**Computed Fermi velocity and density of states near the Fermi level for a set of crystals that contain titanium**

For 9 crystals that contain titanium, the Fermi velocity and density of states near the Fermi level were calculated with PBE in VASP, and the table gathers the results. All geometries had first been relaxed with PBEsol, a different method from the one used here. The mean atomic mass is not a calculated result. It follows directly from the chemical formula.

| crystal | structure | mean Fermi velocity (×10⁵ m/s) | mean atomic mass (u) | DOS within 0.2 eV of the Fermi level (states/eV per atom) |
|---|---|---|---|---|
| TiTaSi2 | Pmm2 | 4.96 | 71.25 | 0.55 |
| TiNbCN | P3m1 | 2.46 | 41.70 | 0.73 |
| TiFe | CsCl type | 4.70 | 51.86 | 0.30 |
| TiZn2Pd | P4/mmm | 3.41 | 71.26 | 0.80 |
| HfTi3 | Imm2 | 2.64 | 80.52 | 1.05 |
| Ti2SiGe | C2/m | 3.55 | 49.11 | 0.52 |
| Ti2Zn | I4/mmm | 2.76 | 53.70 | 0.98 |
| TiTaC2 | Pmm2 | 2.77 | 63.21 | 0.81 |
| ZrTiSiGe | Pmm2 | 3.67 | 59.95 | 0.52 |

Where the density of states near the Fermi level is higher, the Fermi velocity is usually lower. One pair that goes against it is Ti2Zn and TiNbCN. Although Ti2Zn has the higher density of states near the Fermi level, 0.98 states/eV per atom compared with 0.73 states/eV per atom, its Fermi velocity of 2.76 ×10⁵ m/s is higher than the 2.46 ×10⁵ m/s of TiNbCN. Splitting the table helps: the 3 entries that contain silicon average 0.53 states/eV per atom in density of states near the Fermi level, the remaining ones 0.78 states/eV per atom.